We calculated the volume per atom and density of 9 crystals of two elements at the PBE level with the unnamed plane-wave code. The values are listed in the table below. The mean atomic mass listed in the table is not a calculated quantity but follows directly from the chemical formula.

| crystal | volume per atom (Å³) | density (g/cm³) | mean atomic mass (u) |
|---|---|---|---|
| Na2Zr (antifluorite) | 35.9 | 2.11 | 45.73 |
| B3C (P6/mmm) | 7.4 | 2.51 | 11.11 |
| TiAl2 (Cmmm) | 16.1 | 3.50 | 33.94 |
| CdF (R-3m) | 16.4 | 6.67 | 65.70 |
| V2Co (cubic Laves) | 12.6 | 7.05 | 53.61 |
| Hg3Te (I4/mmm) | 31.1 | 9.72 | 182.34 |
| Pd4B (P-43m) | 14.8 | 9.76 | 87.30 |
| TiTa2 (cubic Laves) | 19.1 | 11.89 | 136.59 |
| Ir4W (Fmm2) | 18.4 | 17.17 | 190.54 |

On the whole, the density tends to be higher where the mean atomic mass is higher. The trend does not hold for Na2Zr and B3C. The mean atomic mass is higher for Na2Zr (45.73 u) than for B3C (11.11 u), but the density of Na2Zr, 2.11 g/cm³, is lower than the 2.51 g/cm³ of B3C.

That Na2Zr is less dense than B3C in spite of its heavier atoms is explained by the room these atoms occupy: the volume per atom of Na2Zr is 35.9 Å³, against 7.4 Å³. With density defined as mean atomic mass over volume per atom, this is sufficient to reverse the order. Ir4W shows the highest density of all entries, 17.17 g/cm³. At the other end of the range lies Na2Zr, with 2.11 g/cm³.